**Crystals of space group Imma compared by lattice parameter a and electronic permittivity**

The table lists the lattice parameter a and electronic permittivity of 14 crystals of space group Imma, calculated with PBEsol in VASP 6.6.1.

```
crystal	a (Å)	electronic relative permittivity
K2Mg2SbP	6.49	6.921
SrTiO3	5.50	6.373
Y2HfTiO7	7.23	5.224
BaZrO3	5.93	4.941
AlGaH6	6.43	4.823
LaLuO3	5.89	4.788
LaAlO3	5.34	4.756
AlInO3	5.25	4.456
YAlO3	5.19	4.259
K2Li2TeS	6.41	4.195
MgZnGeO4	5.84	3.987
K2Li2SeS	6.17	3.936
Li2HSeCl	6.38	3.020
Li2HSCl	6.22	2.740
```

Li2HSCl shows the lowest electronic permittivity, 2.740, and K2Mg2SbP the highest, 6.921. The table reveals no clear link between the electronic permittivity and the lattice parameter a. Of the crystals, 4 contain lithium. Their mean electronic permittivity is 3.473, compared with 5.053 for the rest.